The 12 point defects in crystals that contain gallium in the table below were treated with PET-MAD-S 1.6 in UPET, and their calculated change in volume per atom, distance to the site's neighbours and substitution energy are listed.

```
crystal,crystal structure,defect,change in volume (%),mean distance to neighbours (Å),substitution energy (eV)
Ga4PN3,P-43m,"S-doped, cell of 32 atoms",-0.3,2.27,-1.092
SrGa2,P6/mmm,"La-doped, cell of 24 atoms",-1.1,3.38,-0.597
GaInCu2O4,P-3m1,"Si-doped, cell of 32 atoms",-1.4,1.86,-0.110
Ga6AsP5,P3m1,"Se-doped, cell of 36 atoms",1.0,2.55,0.078
AlGa5As2P4,P3m1,"Zn-doped, cell of 36 atoms",-0.1,2.38,0.274
AlGaInSb3,P3m1,"Zn-doped, +1% biaxial strain in the (0001) plane, cell of 24 atoms",-1.1,2.65,0.305
AlGa10InAs2P10,P1,"Se-doped, cell of 24 atoms",1.4,2.53,0.575
GaPt6Sn,P4/mmm,"Sb-doped, cell of 32 atoms",0.9,2.86,0.607
Ti5Ga4,P6_3/mcm,"In-doped, cell of 36 atoms",1.7,2.89,0.661
Hf2GaSb3,P-4m2,"Hg-doped, cell of 24 atoms",1.4,2.96,0.824
Ga3In2As5,R3m,"Pb-doped, cell of 30 atoms",1.1,2.68,1.240
Ga2Se3,Cc,"Bi-doped, cell of 50 atoms",1.3,2.68,2.077
```

- Bi-doped Ga2Se3 shows the highest substitution energy (2.077 eV) and S-doped Ga4PN3 the lowest (-1.092 eV).
- Crystals with a higher substitution energy generally have a larger change in volume per atom as well.
- Bi-doped Ga2Se3 and In-doped Ti5Ga4 depart from this pattern: with 2.077 eV against 0.661 eV, Bi-doped Ga2Se3 has the higher substitution energy, yet its change in volume per atom of 1.3 % is smaller than the 1.7 % found for In-doped Ti5Ga4.